# Calculated elastic constant C13 and elastic constant C11 of crystals that contain manganese

This table gives calculated elastic constant C13 and elastic constant C11 for 10 crystals that contain manganese. The method is PET-OMat-S, and the calculations were done in UPET.

```
crystal             C13 (GPa)  C11 (GPa)
Mn3FeNi4 (P4/mmm)       148.3     212.99
MnFePd9Pt (P3m1)         94.5     245.39
Mn2PdRh (P4/mmm)         93.9     182.16
Mn3Ni3Sn2 (P4mm)         77.5     136.08
V3Mn3SnPb (P-6m2)        63.8     157.28
Mn6ZnAgC2 (P4/mmm)       58.2     207.42
Mn4In5Ni (P4/mmm)        54.8     112.59
CaMnZn (P4/nmm)          28.5      56.43
MgMnTe2 (R3m)            25.4      57.23
KLiMnS2 (I-4m2)          12.8      69.78
```

Where the elastic constant C11 is higher, the elastic constant C13 is mostly higher too. Not every crystal fits. Mn6ZnAgC2 has the higher elastic constant C11 (207.42 GPa, against 136.08 GPa for Mn3Ni3Sn2) but the lower elastic constant C13 (58.2 GPa, against 77.5 GPa).